The maximum atomic spin moment, formation energy and volume per atom of 12 crystals that contain iron were calculated with VASP 6.6.1 at the PBEsol level and are collected in the table. Note on the columns: the mean atomic mass is taken from the formula, not calculated.

```
crystal     structure  mean atomic mass (u)  max. spin moment of an atom (μB)  formation energy (eV/atom)  volume per atom (Å³)
FeCo3Pd2         P3m1                 74.25                             2.834                      0.0890                12.118
FeCoPt           P3m1                103.29                             2.691                      0.0168                12.582
MnFePb2O6      P4/mmm                 62.12                             2.728                     −1.3376                11.162
TiFeCoNi         Pmm2                 55.33                             2.478                     −0.1977                11.707
RbZrFeAs2       I-4m2                 76.48                             2.813                     −0.4944                25.341
Fe2CoPd          Pmma                 69.26                             2.831                      0.0053                12.123
Fe3Co           Fm-3m                 56.62                             2.534                     −0.0154                10.982
Fe3Co4Ni5        Pmm2                 58.06                             2.739                     −0.0445                10.568
GaFeBi2O6          R3                 63.95                             3.924                     −1.4301                12.241
ZnFe2Co4Si       R-3m                 55.11                             2.705                     −0.2711                10.835
FePt3          P4/mmm                160.27                             3.225                     −0.1962                14.293
FeCoNiPd         P2/m                 69.97                             2.809                      0.0456                11.820
```

On the whole, the mean atomic mass is higher where the volume per atom is larger. The tendency does not hold for TiFeCoNi against Fe3Co4Ni5: the volume per atom is larger for TiFeCoNi (11.707 Å³ against 10.568 Å³), whereas its mean atomic mass is lower (55.33 u against 58.06 u).

Whether each of these crystals can actually be made is not something these calculations show. Some exist only on paper.